Below, transverse speed of sound, Young's modulus and volume per atom for 11 crystals that contain scandium. All of it was calculated in Quantum ESPRESSO at the PBEsol level.

| crystal | transverse speed of sound (km/s) | Young's modulus (GPa) | volume per atom (Å³) |
|---|---|---|---|
| Sc3Ag2Ir (P-3m1) | 2.1 | 103 | 18.108 |
| Sc3PbSe4 (Pm-3m) | 2.4 | 96 | 21.930 |
| ScAlIr2 (P4/mmm) | 2.8 | 254 | 14.698 |
| Sc2AlNi3 (P-3m1) | 3.1 | 143 | 13.989 |
| Sc3TiRu4 (Im-3m) | 3.1 | 199 | 15.345 |
| ScGaInN3 (P3m1) | 4.0 | 272 | 11.012 |
| ScP (rock salt) | 4.4 | 167 | 18.053 |
| Sc3AlO (Pm-3m) | 4.4 | 177 | 16.303 |
| Sc3In2N5 (I4/mmm) | 4.6 | 314 | 11.728 |
| Sc2GaN3 (I4/mmm) | 5.3 | 355 | 10.665 |
| Sc2AlGaN4 (R3m) | 5.3 | 354 | 10.016 |

Crystals with a higher Young's modulus tend to have a smaller volume per atom, though not in every case. The trend fails for Sc3TiRu4 and Sc2AlNi3. Sc3TiRu4 leads in Young's modulus, 199 GPa to 143 GPa, and yet its volume per atom of 15.345 Å³ is larger than the 13.989 Å³ of Sc2AlNi3. Sc3PbSe4 has the largest volume per atom in the table, 21.930 Å³, while Sc2AlGaN4 has the smallest, 10.016 Å³.